# Computed values of transverse speed of sound and longitudinal speed of sound in crystals of four elements

The table lists transverse speed of sound and longitudinal speed of sound for 10 crystals of four elements. All values were calculated with PET-OMat-S in UPET.

| crystal | structure | transverse speed of sound (km/s) | longitudinal speed of sound (km/s) |
|---|---|---|---|
| Al2FeBiO6 | R3 | 3.65 | 6.554 |
| Fe8Te6SeS | Amm2 | 1.71 | 2.897 |
| CdAuPdPt | P2/m | 1.61 | 3.622 |
| TiIr2WO8 | Cmm2 | 3.27 | 6.291 |
| Mg2Zn5CdTe8 | R3m | 1.85 | 3.526 |
| AlInCo4B4 | Cmmm | 3.17 | 6.319 |
| Y2Ga9InN12 | P1 | 3.44 | 6.377 |
| Mn6Co2CN | P4/mmm | 2.84 | 5.126 |
| LuHfNbAl | Pmm2 | 1.56 | 3.599 |
| CrW2MoC4 | Cm | 4.53 | 7.538 |

The longitudinal speed of sound ranges from 2.897 km/s for Fe8Te6SeS to 7.538 km/s for CrW2MoC4. As a rule, the longitudinal speed of sound is higher in crystals whose transverse speed of sound is higher. Compare Fe8Te6SeS with LuHfNbAl. The transverse speed of sound is 1.71 km/s for Fe8Te6SeS and 1.56 km/s for LuHfNbAl, so it is higher for Fe8Te6SeS. The longitudinal speed of sound is 2.897 km/s for Fe8Te6SeS and 3.599 km/s for LuHfNbAl, which is lower for Fe8Te6SeS. The comparison of Mg2Zn5CdTe8 with CdAuPdPt gives another exception. Mg2Zn5CdTe8 reaches the higher transverse speed of sound of the two, with 1.85 km/s for Mg2Zn5CdTe8 and 1.61 km/s for CdAuPdPt. For longitudinal speed of sound, the value of Mg2Zn5CdTe8 is lower, with 3.526 km/s for Mg2Zn5CdTe8 and 3.622 km/s for CdAuPdPt.